For 8 crystals that contain oxygen we have calculated the band gaps with AM05, and the runs were done in Quantum ESPRESSO 7.5. The results are tabulated below. These runs used structures relaxed previously with PBEsol. The mean atomic mass given in the table is simply taken from the formula of each crystal.

<table>
<tr><th>crystal</th><th>band gap (eV)</th><th>mean atomic mass (u)</th></tr>
<tr><td>Sr2ScTaO6 (R-3)</td><td>3.522</td><td>50</td></tr>
<tr><td>VO2 (P4_2/mnm)</td><td>0.000</td><td>28</td></tr>
<tr><td>Sc2Ti2O7 (C2/m)</td><td>3.704</td><td>27</td></tr>
<tr><td>Ba2TaBiO6 (Fm-3m)</td><td>2.533</td><td>76</td></tr>
<tr><td>Bi4PClO4 (C2/m)</td><td>0.296</td><td>97</td></tr>
<tr><td>CaFe2O4 (I4_1/amd)</td><td>0.000</td><td>31</td></tr>
<tr><td>TiGeO4 (I-4m2)</td><td>2.567</td><td>31</td></tr>
<tr><td>ZrSiGeSnO8 (I-4)</td><td>2.693</td><td>37</td></tr>
</table>

In this table there is no clear relation between mean atomic mass and band gap.